# The volume per atom, entropy at 298 K, minimum optical phonon frequency and Poisson's ratio of crystals of space group R3m that contain nitrogen, as calculated

Below, the volume per atom, entropy at 298 K, minimum optical phonon frequency and Poisson's ratio are listed for 6 crystals of space group R3m that contain nitrogen. These values were obtained from calculations with PET-OMAD-S in UPET.

| crystal | volume per atom (Å³) | entropy at 298 K (J/(K·mol of atoms)) | min. optical phonon at Γ (cm⁻¹) | Poisson's ratio |
|---|---|---|---|---|
| InBAsN | 14.778 | 20.20 | 106.8 | 0.28 |
| CdGeN2 | 13.414 | 22.55 | 82.0 | 0.33 |
| In2PN | 20.174 | 28.27 | 63.0 | 0.32 |
| AlBPN | 11.408 | 11.21 | 186.8 | 0.25 |
| Ga2PN | 15.482 | 22.71 | 95.3 | 0.28 |
| ScInN2 | 14.819 | 19.77 | 102.2 | 0.35 |

The minimum optical phonon frequency is highest for AlBPN (186.8 cm⁻¹) and lowest for In2PN (63.0 cm⁻¹). A tendency can be seen for the minimum optical phonon frequency to be lower where the entropy at 298 K is higher. Against this tendency, InBAsN has a higher entropy at 298 K than ScInN2 (20.20 J/(K·mol of atoms) against 19.77 J/(K·mol of atoms)) and still a higher minimum optical phonon frequency (106.8 cm⁻¹ against 102.2 cm⁻¹).